Calculated maximum atomic spin moment and maximum gap near the Fermi level for point defects in crystals that contain nitrogen

The table lists 7 point defects in crystals that contain nitrogen. For each, it gives the maximum atomic spin moment and maximum gap near the Fermi level. All values were calculated with PBE+D3 in GPAW. The geometries were not relaxed in this step. They had been relaxed with PBEsol before.

```
crystal	crystal structure	defect	max. spin moment of an atom (μB)	max. gap near the Fermi level (eV)
Si3N4	I-43d	Si vacancy, cell of 27 atoms	0.23	3.4
ZnH4SeN2	P2_1	N-on-Se antisite, cell of 32 atoms	0.29	1.8
Si3Ge3N8	R3	N interstitial, cell of 29 atoms	0.16	1.1
Si2Ge3SnN8	Pm	Ge vacancy (site 2 of 3), cell of 27 atoms	0.34	1.3
Si2GeN4	P2_1/m	Si vacancy (site 1 of 2), cell of 27 atoms	0.36	2.8
AlN	Cmc2_1	12.5% Cd, +3% biaxial strain in the (10-10) plane	0.10	2.6
NaLi3H8N4	I-4	Li vacancy (6-fold site), cell of 31 atoms	0.17	1.9
```

Compare the maximum gap near the Fermi level with the maximum atomic spin moment. No clear pattern appears.